Computed effective hole mass and mean nearest-neighbour distance across crystals of space group P3m1

For this screening we calculated the effective hole mass and mean nearest-neighbour distance of 8 crystals of space group P3m1 using PBEsol as implemented in VASP 6.6.1, and the results are collected in the table.

```
crystal,hole mass (mₑ),mean nearest-neighbour distance (Å)
SiGe2PbO8,3.3,1.6995
Al5BN6,0.8,1.8068
SiGe2C3,0.4,1.8104
ScGaO3,1.1,2.0084
ZnBeCdSe3,0.3,2.3637
Zn3Se2S,0.3,2.3783
Al2GaInP4,0.3,2.3845
Cd6Te5Se,0.1,2.7658
```

The largest mean nearest-neighbour distance belongs to Cd6Te5Se and the smallest mean nearest-neighbour distance to SiGe2PbO8, with 2.7658 Å and 1.6995 Å respectively. The mean nearest-neighbour distance and the effective hole mass pull in opposite directions. A larger mean nearest-neighbour distance usually means a smaller effective hole mass. An exception to this trend shows up with ScGaO3 and Al5BN6. Although ScGaO3 has the larger mean nearest-neighbour distance of the two (2.0084 Å against 1.8068 Å), its effective hole mass is larger, at 1.1 mₑ against 0.8 mₑ.